This table summarizes density, formation energy and volume per atom of 10 crystals of space group P3m1, as computed at the rev-vdW-DF2 level with VASP.

```
crystal      density (g/cm³)  formation energy (eV/atom)  volume per atom (Å³)
Ge2PbC3                7.459                       0.895                  14.4
V2Si3Sn2C3             5.089                       0.473                  15.0
Pt4Te3Se5              9.720                      -0.351                  22.2
VSnSe3S                5.395                      -0.492                  22.5
MgGeN2                 4.271                      -0.518                  12.1
ReMoSe2S2              7.406                      -0.547                  18.8
Al2Ge2Se2S3            4.138                      -0.667                  20.2
CdPb2Cl6               4.772                      -1.225                  28.6
ZrHf3Se4S4             6.231                      -1.533                  23.8
Ba3SnI8                4.447                      -1.746                  48.1
```

Where the volume per atom is larger, the formation energy is usually lower. An exception is V2Si3Sn2C3, whose volume per atom of 15.0 Å³ exceeds that of MgGeN2 (12.1 Å³), yet whose formation energy (0.473 eV/atom) is higher than that of MgGeN2 (-0.518 eV/atom). We find the smallest volume per atom for MgGeN2, 12.1 Å³, and the largest for Ba3SnI8, 48.1 Å³.